**Calculated surface energy, work function and net spin moment per atom of films with (001) faces that contain copper**

For 7 films with (001) faces that contain copper, the table gives the surface energy, work function and net spin moment per atom as calculated with PBEsol in the unnamed plane-wave code.

```json
[
  {"crystal": "Co2Cu(001)", "crystal structure": "P2/m", "film": "12.1 Å", "surface energy (J/m²)": 1.99, "work function (eV)": 5.1, "net moment per atom (μB)": 1.127},
  {"crystal": "CoCu(001)", "crystal structure": "P2/m", "film": "18.2 Å", "surface energy (J/m²)": 2.05, "work function (eV)": 5.0, "net moment per atom (μB)": 0.794},
  {"crystal": "AlCo2Cu(001)", "crystal structure": "C2/c", "film": "8.3 Å", "surface energy (J/m²)": 1.79, "work function (eV)": 4.8, "net moment per atom (μB)": 0.577},
  {"crystal": "CoCu3(001)", "crystal structure": "C2/c", "film": "7.0 Å", "surface energy (J/m²)": 2.14, "work function (eV)": 4.7, "net moment per atom (μB)": 0.386},
  {"crystal": "LiCu2F5(001)", "crystal structure": "Cmcm", "film": "14.6 Å", "surface energy (J/m²)": 0.30, "work function (eV)": 7.3, "net moment per atom (μB)": 0.250},
  {"crystal": "Nb2Cu3O8(001)", "crystal structure": "P-1", "film": "17.3 Å", "surface energy (J/m²)": 0.92, "work function (eV)": 6.9, "net moment per atom (μB)": 0.215},
  {"crystal": "CuWO4(001)", "crystal structure": "P2/c", "film": "7.5 Å", "surface energy (J/m²)": 0.92, "work function (eV)": 7.4, "net moment per atom (μB)": 0.153}
]
```

With 7.4 eV, CuWO4(001) has the largest work function of all, while the work function of CoCu3(001), 4.7 eV, is the smallest in the table. On the whole, a higher surface energy goes with a smaller work function. The tendency does not hold for Co2Cu(001) and AlCo2Cu(001). Although Co2Cu(001) has a higher surface energy (1.99 J/m², compared with 1.79 J/m²), its work function is larger: 5.1 eV against 4.8 eV.